Below you will find 18 crystals that contain sulfur. Their band gaps were computed with G0W0@r2SCAN in VASP. Structure relaxation was done beforehand, using PBEsol. The mean atomic mass column is not computed by the method. It is fixed by the formula of each crystal.

```json
[
  {"crystal": "ZnHgSeS (P3m1)", "band gap (eV)": 1.2, "mean atomic mass (u)": 94},
  {"crystal": "Li2In2Te3S (C2)", "band gap (eV)": 2.6, "mean atomic mass (u)": 82},
  {"crystal": "CdS (wurtzite)", "band gap (eV)": 2.4, "mean atomic mass (u)": 72},
  {"crystal": "Be2Cd3Se4S (I-4m2)", "band gap (eV)": 2.2, "mean atomic mass (u)": 70},
  {"crystal": "LaSO (Cmce)", "band gap (eV)": 3.1, "mean atomic mass (u)": 62},
  {"crystal": "Ca2Hf2S3O3 (Fmm2)", "band gap (eV)": 3.2, "mean atomic mass (u)": 58},
  {"crystal": "LiTaS3 (R3c)", "band gap (eV)": 1.3, "mean atomic mass (u)": 57},
  {"crystal": "Zn3Be2Se4S (I-4m2)", "band gap (eV)": 3.3, "mean atomic mass (u)": 56},
  {"crystal": "Y2S3 (P-3m1)", "band gap (eV)": 3.0, "mean atomic mass (u)": 55},
  {"crystal": "ZnS (wurtzite)", "band gap (eV)": 3.8, "mean atomic mass (u)": 49},
  {"crystal": "Al2Ag2SO3 (C2)", "band gap (eV)": 2.2, "mean atomic mass (u)": 44},
  {"crystal": "Ca2Zr2S3O3 (Fmm2)", "band gap (eV)": 2.8, "mean atomic mass (u)": 41},
  {"crystal": "K2S3 (Cmc2_1)", "band gap (eV)": 3.2, "mean atomic mass (u)": 35},
  {"crystal": "Ca2Ti2S3O3 (Fmm2)", "band gap (eV)": 1.8, "mean atomic mass (u)": 32},
  {"crystal": "MgS (wurtzite)", "band gap (eV)": 5.5, "mean atomic mass (u)": 28},
  {"crystal": "KHS (Pmc2_1)", "band gap (eV)": 5.8, "mean atomic mass (u)": 24},
  {"crystal": "NaHS (Pmc2_1)", "band gap (eV)": 5.8, "mean atomic mass (u)": 19},
  {"crystal": "LiHS (Pmc2_1)", "band gap (eV)": 6.1, "mean atomic mass (u)": 13}
]
```

The band gap ranges from 1.2 eV for ZnHgSeS up to 6.1 eV for LiHS. If you compare pairs of crystals, the one with the higher mean atomic mass mostly has the smaller band gap. The tendency does not hold for Ca2Hf2S3O3 and Ca2Ti2S3O3. The mean atomic mass of Ca2Hf2S3O3 is 58 u and that of Ca2Ti2S3O3 is 32 u, but the band gap of Ca2Hf2S3O3 (3.2 eV) is larger than that of Ca2Ti2S3O3 (1.8 eV). LiTaS3 and Zn3Be2Se4S almost match in mean atomic mass, at 57 u and 56 u, but differ clearly in band gap, at 1.3 eV and 3.3 eV. These results say nothing about whether each crystal can be made. A few of them exist only on paper.